The transverse speed of sound and density of crystals of space group Pm-3m

For 11 crystals of space group Pm-3m, the transverse speed of sound and density were calculated with r2SCAN using VASP, and the results are gathered in the following table.

| crystal | transverse speed of sound (km/s) | density (g/cm³) |
|---|---|---|
| Sr3MgO4 | 3.787 | 4.628 |
| TiGa3N4 | 4.216 | 6.713 |
| Sc3SnC | 4.289 | 4.743 |
| As | 2.724 | 6.277 |
| EuB6 | 4.791 | 5.033 |
| K8Se3S | 2.019 | 2.188 |
| K4ICl3 | 1.967 | 2.301 |
| Ge | 2.174 | 6.291 |
| Ti3GaN4 | 5.009 | 5.806 |
| KB6 | 6.971 | 2.309 |
| Sc3AlSi | 4.176 | 2.568 |

The highest density in the table is found for TiGa3N4, namely 6.713 g/cm³, and the lowest for K8Se3S, namely 2.188 g/cm³. For the crystals considered here, knowing the transverse speed of sound says little about the density, as no consistent relation between them can be seen. A close match in transverse speed of sound does not guarantee a similar density: TiGa3N4 and Sc3AlSi, with 4.216 km/s and 4.176 km/s, have a density of 6.713 g/cm³ and 2.568 g/cm³ respectively. The mean density is 2.266 g/cm³ among the 3 crystals that contain potassium and 5.257 g/cm³ among those that do not.